Computed volume per atom and density for a set of crystals of space group Pm that contain silicon

Listed below are the volume per atom and density of 16 crystals of space group Pm that contain silicon, as calculated using PET-OMat-S and the UPET code. Only the mean atomic mass is taken directly from the formula rather than from the calculations.

| crystal | volume per atom (Å³) | mean atomic mass (u) | density (g/cm³) |
|---|---|---|---|
| Si3C3N8 | 8.44 | 17 | 3.266 |
| Ti7NiSi8 | 14.62 | 39 | 4.390 |
| Co3NiSi3Ge | 12.23 | 49 | 6.659 |
| Hf3SiGe2N8 | 14.36 | 59 | 6.781 |
| Ti4CoPt3Si8 | 15.29 | 66 | 7.196 |
| Hf2WSiO8 | 11.45 | 58 | 8.423 |
| Ni3PtSi2Ge2 | 13.75 | 72 | 8.646 |
| VCoPt2Si4 | 14.18 | 77 | 8.962 |
| Ni5Ir3Si6Ge2 | 13.57 | 74 | 9.052 |
| Hf3MoSi4 | 16.34 | 93 | 9.446 |
| HfVW2Si4 | 14.77 | 89 | 9.969 |
| TiPtIr2Si4 | 15.29 | 92 | 10.040 |
| NiPd2Pt5Si8 | 14.88 | 92 | 10.264 |
| NiPt3Si2Ge2 | 15.32 | 106 | 11.452 |
| CoPt3SiGe3 | 15.54 | 111 | 11.892 |
| Ta2PtWSiGe3 | 16.19 | 123 | 12.655 |

The largest volume per atom in the table is that of Hf3MoSi4, at 16.34 Å³, whereas Si3C3N8, at 8.44 Å³, has the smallest. There is a tendency for the volume per atom to increase along with the mean atomic mass: crystals with a higher mean atomic mass mostly have a larger volume per atom. An exception is Ni5Ir3Si6Ge2: its mean atomic mass (74 u) is higher than that of Ti7NiSi8 (39 u), yet its volume per atom (13.57 Å³) is smaller than that of Ti7NiSi8 (14.62 Å³). Another departure concerns VCoPt2Si4, whose mean atomic mass of 77 u exceeds the 66 u of Ti4CoPt3Si8, while its volume per atom of 14.18 Å³ is smaller than the 15.29 Å³ obtained for Ti4CoPt3Si8. The mean volume per atom is 15.05 Å³ for the 8 crystals that contain platinum and 13.22 Å³ for the rest of the set.